**Calculated density of states near the Fermi level, density and mean nearest-neighbour distance of crystals of space group Pmm2**

We calculated the density of states near the Fermi level, density and mean nearest-neighbour distance of 18 crystals of space group Pmm2 with PBEsol, using Quantum ESPRESSO 7.5. The results are collected in the table. Mind that the mean atomic mass is not calculated here. It is fixed by the chemical formula.

| crystal | DOS within 0.2 eV of the Fermi level (states/eV per atom) | density (g/cm³) | mean atomic mass (u) | mean nearest-neighbour distance (Å) |
|---|---|---|---|---|
| HfTi | 0.896 | 9.84 | 113.18 | 2.7900 |
| FeCo | 0.880 | 8.72 | 57.39 | 2.4118 |
| NbV3C2N2 | 0.724 | 6.67 | 37.22 | 2.0793 |
| CuIrWMo | 0.671 | 15.80 | 133.89 | 2.6777 |
| VCrN2 | 0.492 | 6.75 | 32.74 | 2.0154 |
| TaCrN2 | 0.454 | 11.62 | 65.24 | 2.1101 |
| HfTa2NbN4 | 0.402 | 13.17 | 86.17 | 2.2102 |
| TaNbGe2 | 0.375 | 10.52 | 104.78 | 2.7055 |
| Ca3BiP | 0.364 | 3.59 | 72.04 | 2.8773 |
| PdIrSi2 | 0.290 | 10.80 | 88.70 | 2.4424 |
| NbMo3C2N2 | 0.217 | 8.82 | 54.10 | 2.1702 |
| GaTlSeO | 0.192 | 6.92 | 92.27 | 2.2064 |
| AlGa3Sb3N | 0.144 | 5.60 | 76.93 | 2.4019 |
| GaIn3SbN3 | 0.136 | 6.86 | 72.25 | 2.1845 |
| Si2GeSn | 0.133 | 4.31 | 61.88 | 2.4456 |
| NbWCN | 0.120 | 11.97 | 75.69 | 2.1846 |
| TaWCN | 0.085 | 15.48 | 97.70 | 2.2007 |
| TiMoN2 | 0.084 | 7.44 | 42.96 | 2.1285 |

There is a tendency for the mean atomic mass to be higher when the mean nearest-neighbour distance is larger. The tendency does not hold for Ca3BiP and TaWCN. With 2.8773 Å against 2.2007 Å, Ca3BiP has the larger mean nearest-neighbour distance, but with 72.04 u against 97.70 u, its mean atomic mass is lower. The mean nearest-neighbour distance ranges from 2.0154 Å for VCrN2 to 2.8773 Å for Ca3BiP. With a mean nearest-neighbour distance of 2.1702 Å for NbMo3C2N2 and 2.2007 Å for TaWCN, the two are almost equal in mean nearest-neighbour distance. Their mean atomic mass, however, differs clearly: 54.10 u against 97.70 u. Calculations of this kind do not show whether all of these crystals can be made, and some of them exist only on paper.